### Work function and density of states near the Fermi level, computed for films with (100) faces that contain ruthenium

GPAW 26.7.0 calculations with r2SCAN supplied the work function and density of states near the Fermi level of the 15 films with (100) faces that contain ruthenium tabulated below.

| crystal | crystal structure | film | work function (eV) | DOS within 0.2 eV of the Fermi level (states/eV per atom) |
|---|---|---|---|---|
| GaRu3(100) | I4/mmm | 7.4 Å | 4.8 | 1.36 |
| RuMo(100) | C2 | 14.0 Å | 4.2 | 1.01 |
| NiRuMo(100) | C2/m | 9.3 Å | 4.4 | 0.94 |
| YRu2Si2(100) | I4/mmm | 4.1 Å | 4.3 | 0.92 |
| Al4RuMo(100) | Cmmm | 9.0 Å | 4.4 | 0.82 |
| IrRuO4(100) | P-42_1m | 6.7 Å | 5.9 | 0.82 |
| RuC2(100) | Pmmn | 3.8 Å | 4.8 | 0.79 |
| RuWO4(100) | Cmmm | 6.8 Å | 5.8 | 0.75 |
| TiRuO4(100) | P-42_1m | 9.3 Å | 6.5 | 0.60 |
| Al4CuRu(100) | I422 | 5.9 Å | 4.4 | 0.58 |
| RuO2(100) | rutile | 11.2 Å | 5.8 | 0.55 |
| Al6CuRu2(100) | C2/m | 4.2 Å | 3.6 | 0.44 |
| NiRuSiGe(100) | P2_1 | 13.9 Å | 4.3 | 0.42 |
| PdRuSiGe(100) | P2_1 | 9.6 Å | 4.4 | 0.35 |
| RuB2(100) | Pmmn | 18.5 Å | 5.0 | 0.23 |

The work function ranges from 3.6 eV for Al6CuRu2(100) to 6.5 eV for TiRuO4(100). The work function gives little guide to the density of states near the Fermi level here. Averaged over the 4 crystals that contain oxygen, the work function is 6.0 eV, against 4.4 eV for the rest.